**Crystals of two elements and their calculated effective hole mass, Poisson's ratio, mean nearest-neighbour distance and transverse speed of sound**

I ran PBEsol calculations in VASP for 7 crystals of two elements, and the table gives the resulting effective hole mass, Poisson's ratio, mean nearest-neighbour distance and transverse speed of sound.

| crystal | hole mass (mₑ) | Poisson's ratio | mean nearest-neighbour distance (Å) | transverse speed of sound (km/s) |
|---|---|---|---|---|
| GaP (zinc blende) | 0.208 | 0.2408 | 2.35 | 3.573 |
| Sr2Ge (Pnma) | 0.191 | 0.2553 | 3.18 | 2.025 |
| IrF3 (R-3c) | 2.123 | 0.3028 | 2.01 | 1.849 |
| AlSb (wurtzite) | 0.208 | 0.2785 | 2.67 | 2.578 |
| SrSe (rock salt) | 0.398 | 0.2353 | 3.10 | 2.511 |
| CeO2 (fluorite) | 1.348 | 0.3164 | 2.34 | 3.333 |
| ZnO (wurtzite) | 0.389 | 0.3723 | 1.97 | 2.674 |

SrSe shows the lowest Poisson's ratio (0.2353), and ZnO the highest (0.3723). Crystals with a larger mean nearest-neighbour distance tend to have a lower Poisson's ratio, although the trend is not strict.

This does not hold for Sr2Ge and GaP. Although the mean nearest-neighbour distance of Sr2Ge is larger (3.18 Å compared with 2.35 Å), its Poisson's ratio is higher (0.2553 compared with 0.2408). For GaP the mean nearest-neighbour distance is 2.35 Å, and for CeO2 it is 2.34 Å, so the two are close. Their Poisson's ratios, however, are 0.2408 and 0.3164.